The table lists the minimum direct gap, density and mean nearest-neighbour distance of 18 crystals that contain molybdenum, calculated with r2SCAN+D3(BJ) in the unnamed plane-wave code. The column of mean atomic mass is derived from the formula and is not a result of the calculations.

```
crystal,structure,minimum direct gap (eV),density (g/cm³),mean nearest-neighbour distance (Å),mean atomic mass (u)
MoSiSn,P3_212,0.513,8.31,2.72,80.92
Mo4Te3Se5,Pm,1.057,7.16,2.57,96.79
Mo2TeSe3,P3m1,1.059,7.12,2.56,92.74
MoSe2,R3m,1.559,6.87,2.52,84.63
MoSe2,P6_3/mmc,1.497,6.87,2.52,84.63
WMoSe4,Pmma,1.344,8.04,2.52,99.28
MoSnS4,P-6m2,1.210,4.73,2.50,57.15
MoSeS,P-6m2,0.845,5.99,2.46,68.99
MoSeS,Pnma,1.499,5.93,2.44,68.99
Mo2SeS3,P3m1,0.999,5.49,2.42,61.18
WMoSeS3,Pm,1.637,6.78,2.42,75.82
W2MoS6,P3m1,1.596,6.75,2.40,72.89
WMoS4,P-3m1,1.566,6.30,2.40,68.01
MoS2,R3m,1.804,4.97,2.40,53.36
MgMoN2,P6_3/mmc,1.794,6.46,2.12,37.07
Sr2ZnMoO6,I4/m,2.742,5.85,2.06,43.26
MoO2,R3m,1.615,6.31,2.02,42.65
CdMoTeO6,P-42_1m,3.575,5.74,1.86,47.99
```

In most cases, a crystal whose density is higher also has a higher mean atomic mass. Compare MgMoN2 with Mo2SeS3: the density is 6.46 g/cm³ and 5.49 g/cm³, so MgMoN2 has the higher density. The mean atomic mass of MgMoN2 (37.07 u) is nevertheless lower than that of Mo2SeS3 (61.18 u). Why is Mo2SeS3 less dense than MgMoN2 despite its heavier atoms? Its volume per atom is 18.494 Å³, that of MgMoN2 is 9.530 Å³. As density is the ratio of mean atomic mass to volume per atom, the larger volume per atom of Mo2SeS3 explains the result. The density neither rises nor falls steadily along MoO2 6.31 g/cm³, MoS2 4.97 g/cm³, MoSe2 (R3m) 6.87 g/cm³, where only one element changes down a group.